The following table contains calculated values: the Young's modulus, formation energy, band gap and bulk modulus of 16 crystals that contain phosphorus, obtained with AM05 in SIESTA.

```
crystal      structure  Young's modulus (GPa)  formation energy (eV/atom)  band gap (eV)  bulk modulus (GPa)
YP           rock salt                 154.90                     -1.6895          0.000               89.77
NbP             I4_1md                 288.26                     -1.1119          0.000              205.26
NbP            WC type                 301.92                     -1.1012          0.000              202.15
LiLaCdP2          Pmmm                 103.66                     -0.7887          0.000               70.43
CsMg4As2P       P4/mmm                  51.20                     -0.6615          1.401               29.16
Ta2SbPS2            Cm                 106.21                     -0.6507          0.000               89.18
RbMg4As2P       P4/mmm                  37.96                     -0.6279          1.311               26.31
NbP           P6_3/mmc                 115.38                     -0.5768          0.000              146.99
Al4AsP3          P-4m2                 112.72                     -0.4995          1.316               79.57
K4HgAsP            R3m                  23.29                     -0.4585          0.977               17.59
CsK2P          Heusler                  22.74                     -0.2666          1.161               17.26
GaB3P4           P-43m                 264.34                     -0.2388          0.313              137.83
RbAu3PBr          P3m1                  26.05                     -0.2261          0.215               17.12
GaBP2            P-4m2                 203.46                     -0.2192          0.263              115.27
Rb2Au6P2IBr       P3m1                  21.25                     -0.2092          0.193               12.45
In4Sb3P          P-43m                  58.07                     -0.1058          0.000               44.82
```

On the whole, the crystals with the higher Young's modulus are also those with the higher bulk modulus. Not every pair follows this pattern. For GaBP2 the Young's modulus is 203.46 GPa and for NbP (P6_3/mmc) it is 115.38 GPa, so GaBP2 has the higher Young's modulus, yet the bulk modulus of GaBP2, 115.27 GPa, is lower than the 146.99 GPa of NbP (P6_3/mmc). Averaged over the 3 crystals that contain niobium, the Young's modulus is 235.19 GPa. For the remaining crystals the mean is 91.22 GPa.